Films with (001) faces compared by electron affinity, ionisation energy and minimum direct gap

For 13 films with (001) faces the table gives electron affinity, ionisation energy and minimum direct gap, each value calculated at the HSE06@PBE level with GPAW. All crystal structures had been relaxed with r2SCAN before these calculations were run.

| crystal | crystal structure | film | electron affinity (eV) | ionisation energy (eV) | minimum direct gap (eV) |
|---|---|---|---|---|---|
| NbAlO4(001) | C2/m | 18.5 Å | 2.856 | 8.1 | 5.37 |
| Pb4TeSe2S(001) | C2/m | 21.3 Å | 4.306 | 5.3 | 1.12 |
| BaO2(001) | I4/mmm | 13.5 Å | 1.674 | 5.7 | 4.05 |
| HfSe2(001) | P2_1/c | 9.9 Å | 3.898 | 5.7 | 1.89 |
| MgHf2O5(001) | Cmcm | 10.4 Å | 1.502 | 6.7 | 5.38 |
| MgF2(001) | rutile | 4.5 Å | 1.568 | 9.4 | 7.85 |
| NaSbO2(001) | C2/c | 10.9 Å | 2.809 | 5.5 | 2.71 |
| Na3SbS4(001) | I-43m | 7.1 Å | 3.850 | 7.2 | 3.32 |
| NaCl(001) | rock salt | 14.0 Å | 1.322 | 7.7 | 6.40 |
| BaWO4(001) | I4_1/a | 12.5 Å | 1.722 | 8.1 | 6.35 |
| PbSe(001) | rock salt | 6.2 Å | 2.930 | 4.8 | 1.89 |
| SnO2(001) | Pbcn | 13.1 Å | 6.459 | 8.6 | 2.11 |
| MgS(001) | rock salt | 10.4 Å | 2.232 | 6.2 | 4.34 |

MgF2(001) comes out with the largest minimum direct gap in the table, 7.85 eV, while Pb4TeSe2S(001) has the smallest, 1.12 eV. On the whole, the larger the minimum direct gap, the smaller the electron affinity, as a rule rather than without fail. The tendency does not hold for every pair. NbAlO4(001) has the larger minimum direct gap (5.37 eV against 4.05 eV for BaO2(001)), yet its electron affinity of 2.856 eV is larger than that of BaO2(001), at 1.674 eV. Averaged over the 3 crystals that contain selenium, the minimum direct gap is 1.63 eV. For the remaining ones it is 4.79 eV.